Defect formation energy and gap between filled and empty levels for a set of tellurium vacancies

Calculations with rVV10 in VASP 6.6.1 were carried out for 8 tellurium vacancies, and the resulting defect formation energy and gap between filled and empty levels are tabulated below.

| crystal | crystal structure | defect | defect formation energy (eV) | gap between filled and empty levels (eV) |
|---|---|---|---|---|
| GeBi2Sb2Te7 | P3m1 | Te vacancy (site 7 of 7), cell of 47 atoms | 1.4 | 0.31 |
| GeSb2Te2Se2 | R3m | Te vacancy (6-fold site), cell of 27 atoms | 1.5 | 0.02 |
| GeBi2Te4 | R3m | Te vacancy (next to 3 Bi), cell of 27 atoms | 1.5 | 0.31 |
| HfTiGe2Te8 | Cm | Te vacancy (site 1 of 8), cell of 35 atoms | 1.7 | 0.32 |
| Mo2Te3Se | P3m1 | Te vacancy (site 2 of 6), cell of 35 atoms | 1.8 | 0.25 |
| ScGe2SbTe5 | P3m1 | Te vacancy (next to 3 Ge), cell of 35 atoms | 2.1 | 0.35 |
| WMoTe4 | P-6m2 | Te vacancy (next to 3 W), cell of 23 atoms | 2.6 | 0.15 |
| WMo3Te8 | Imm2 | Te vacancy (site 2 of 4), cell of 23 atoms | 2.7 | 0.14 |

Of the crystals listed, the Te vacancy in ScGe2SbTe5 has the largest gap between filled and empty levels (0.35 eV), while the Te vacancy in GeSb2Te2Se2 has the smallest gap between filled and empty levels (0.02 eV). The gap between filled and empty levels and the defect formation energy appear to vary independently of each other in this set.